Films with (100) faces: calculated ionisation energy, electron affinity and minimum direct gap

We calculated the ionisation energy, electron affinity and minimum direct gap of 10 films with (100) faces with PBEsol in VASP. The results are collected in the table. Structural relaxation was done separately, with PBE, before these calculations.

```
crystal          crystal structure             film  ionisation energy (eV)  electron affinity (eV)  minimum direct gap (eV)
ZnCd2Se3(100)                I-4m2            6.4 Å                    5.64                   4.191                      1.4
Si3Ge2Sn(100)                 Imm2  6.1 Å, H-capped                    4.59                   3.582                      1.0
KClO3(100)                    Pnma           13.8 Å                    6.53                   1.202                      5.3
SiO2(100)                   Pna2_1           10.3 Å                    7.00                   4.742                      2.3
AlGa2SbAs2(100)              I-4m2            4.2 Å                    5.00                   3.995                      1.0
ZrO2(100)                 P4_2/nmc            7.2 Å                    6.08                   2.585                      3.5
Mg2Ti3O8(100)                 C2/m            4.9 Å                    5.40                   2.638                      2.8
BaZrS3(100)                   Pnma           10.8 Å                    5.77                   4.819                      1.0
HfO2(100)                 P4_2/mnm            4.9 Å                    7.71                   3.539                      4.3
HfTiO4(100)                 Pmn2_1            3.9 Å                    7.62                   3.409                      4.2
```

A mean minimum direct gap of 3.7 eV is found for the 6 crystals that contain oxygen, against 1.1 eV for the remaining ones. The minimum direct gap and the ionisation energy tend to rise together: a larger minimum direct gap usually comes with a higher ionisation energy. KClO3(100) and HfTiO4(100) run against this tendency. The minimum direct gap is 5.3 eV for KClO3(100) and 4.2 eV for HfTiO4(100), but the ionisation energy of KClO3(100), 6.53 eV, is lower than that of HfTiO4(100), 7.62 eV.